Here we turn to 6 films with (001) faces, whose minimum direct gap and ionisation energy were calculated with rSCAN. All calculations were made in GPAW, and the table below sets out the results. The geometry of each crystal comes from an earlier relaxation with PBEsol, which is a different method from the one used here.

```
crystal       crystal structure              film  minimum direct gap (eV)  ionisation energy (eV)
Al2O3(001)                 C2/m            10.9 Å                     3.45                    6.98
CsSrBr3(001)               Pnma             8.1 Å                     4.79                    6.71
LiAlO2(001)            P4_12_12             9.4 Å                     4.49                    6.68
ZnO(001)              rock salt             6.4 Å                     2.84                    5.30
Si(001)                 diamond  21.7 Å, H-capped                     0.99                    4.99
Ge(001)                 diamond  10.0 Å, H-capped                     1.46                    4.94
```

Crystals with a larger minimum direct gap tend to have a higher ionisation energy as well, though the rule is not without exceptions. Exceptions exist, and CsSrBr3(001) and Al2O3(001) provide one. Although CsSrBr3(001) has the larger minimum direct gap of the two, 4.79 eV against 3.45 eV, its ionisation energy of 6.71 eV is lower than that of Al2O3(001), 6.98 eV.